# The lattice parameter a and shear modulus of crystals of space group P-42m that contain nitrogen

The table lists the lattice parameter a and shear modulus of 7 crystals of space group P-42m that contain nitrogen, calculated with PET-OMAD-S in UPET 0.3.1.

| crystal | a (Å) | shear modulus (GPa) |
|---|---|---|
| Al4AsPN2 | 4.951 | 65.53 |
| In4AsPN2 | 5.477 | 36.94 |
| B4AsPN2 | 4.139 | 161.26 |
| ScAl2GaN4 | 4.514 | 75.32 |
| Al2GaInN4 | 4.563 | 87.16 |
| Al4SbAsN2 | 4.804 | 31.08 |
| Ga4AsPN2 | 5.025 | 66.76 |

The shear modulus and the lattice parameter a tend to move in opposite directions across the table. A counterexample is Ga4AsPN2, whose shear modulus of 66.76 GPa is higher than the 31.08 GPa of Al4SbAsN2, while its lattice parameter a, 5.025 Å, is larger than the 4.804 Å found for Al4SbAsN2. The shear modulus ranges from 31.08 GPa for Al4SbAsN2 to 161.26 GPa for B4AsPN2.